### Crystals of space group Fm-3m and their calculated elastic constant C44, Young's modulus and bulk modulus

The table below lists the elastic constant C44, Young's modulus and bulk modulus of 8 crystals of space group Fm-3m, all of which were calculated with MACE-MPA-0 in MACE.

\begin{tabular}{lrrr}
\hline
crystal & C44 (GPa) & Young's modulus (GPa) & bulk modulus (GPa) \\
\hline
PaBa2YO6 & 54.03 & 153.3 & 117.64 \\
Ba2HfPbO6 & 68.69 & 185.2 & 136.35 \\
BaTi2SnO6 & 102.26 & 240.7 & 175.57 \\
SrTi2PbO6 & 101.99 & 245.0 & 174.18 \\
LiOsPb2O6 & 41.93 & 68.9 & 76.04 \\
TaCo6W & 154.58 & 325.6 & 237.02 \\
CaLi6Cl8 & 22.40 & 44.5 & 30.18 \\
LuScAl2O6 & 128.75 & 335.6 & 207.85 \\
\hline
\end{tabular}

The Young's modulus ranges from 44.5 GPa for CaLi6Cl8 up to 335.6 GPa for LuScAl2O6. On the whole, crystals with a higher Young's modulus also tend to have a higher bulk modulus, although the trend is not without exceptions. This tendency does not hold everywhere. SrTi2PbO6 has a higher Young's modulus than BaTi2SnO6 (245.0 GPa against 240.7 GPa), yet its bulk modulus of 174.18 GPa is lower than the 175.57 GPa of BaTi2SnO6.